# Films with (100) faces that contain zinc: band gap and mean nearest-neighbour distance

The table below covers 14 films with (100) faces that contain zinc. The band gap and mean nearest-neighbour distance in it were calculated with PBEsol, using the unnamed plane-wave code.

```
crystal               crystal structure                     film  band gap (eV)  mean nearest-neighbour distance (Å)
Sr3Zn3Ag4Au11(100)                    –  11 Å, Ag at the surface           0.00                               2.7728
SrZnAu5(100)                      I-4m2                    7.1 Å           0.00                               2.7394
LaMg2Zn2(100)                    I4/mmm                    4.3 Å           0.00                               2.7091
ScZnPd(100)                        Cmcm                    8.5 Å           0.00                               2.6325
Zn2CdRu(100)                          –   7 Å, Cd at the surface           0.00                               2.5896
Zn2AgRu(100)                          –   7 Å, Ag at the surface           0.00                               2.5825
Li2Zn5Ga5Cu3Ir5(100)                  –  10 Å, Li at the surface           0.00                               2.5724
Zn3Ru(100)                            –   7 Å, Zn at the surface           0.00                               2.5429
Mg2ZnSe2S(100)                   Cmc2_1                   12.3 Å           2.58                               2.4170
Zn3Hg2Se5(100)                     Imm2                    4.1 Å           1.76                               2.4117
CaZnNiP2(100)                     I-4m2                    7.7 Å           0.00                               2.3882
Mg2ZnCd2S5(100)                    Imm2                    4.0 Å           2.55                               2.3491
MgZn4S5(100)                       Imm2                    3.8 Å           2.96                               2.2520
ZnO(100)                       P4_2/mnm                    5.5 Å           1.38                               1.8611
```

- Now compare band gap with mean nearest-neighbour distance: crystals with a larger band gap mostly have a smaller mean nearest-neighbour distance.
- Against the trend, Mg2ZnSe2S(100) has a larger band gap than ZnO(100), 2.58 eV against 1.38 eV, and a mean nearest-neighbour distance that is larger, 2.4170 Å against 1.8611 Å.
- The mean nearest-neighbour distance spans from 1.8611 Å for ZnO(100) up to 2.7728 Å for Sr3Zn3Ag4Au11(100).